**Calculated lattice parameter a, formation energy and bulk modulus of crystals of space group P3m1 that contain phosphorus**

For 9 crystals of space group P3m1 that contain phosphorus, we calculated lattice parameter a, formation energy and bulk modulus with PBE+D3 in CP2K 2026.2. The results are in the table.

| crystal | a (Å) | formation energy (eV/atom) | bulk modulus (GPa) |
|---|---|---|---|
| InBPN | 3.361 | -0.1969 | 131 |
| Al3AsP2 | 3.927 | -0.6160 | 79 |
| Al3As2P | 3.978 | -0.5374 | 74 |
| AlInAsP | 4.086 | -0.3585 | 65 |
| Al3SbAsP | 4.092 | -0.3747 | 65 |
| AlTlAsP | 4.125 | -0.1418 | 58 |
| AlIn2AsP2 | 4.132 | -0.3428 | 64 |
| In3As2P | 4.299 | -0.2433 | 55 |
| In2SbP | 4.423 | -0.1459 | 47 |

The largest lattice parameter a is found for In2SbP (4.423 Å), the smallest lattice parameter a for InBPN (3.361 Å). Crystals with a higher bulk modulus mostly have a smaller lattice parameter a. AlIn2AsP2 and AlTlAsP break the trend. With 64 GPa, the bulk modulus of AlIn2AsP2 is higher than the 58 GPa of AlTlAsP. The lattice parameter a of AlIn2AsP2 is larger, though: 4.132 Å against 4.125 Å.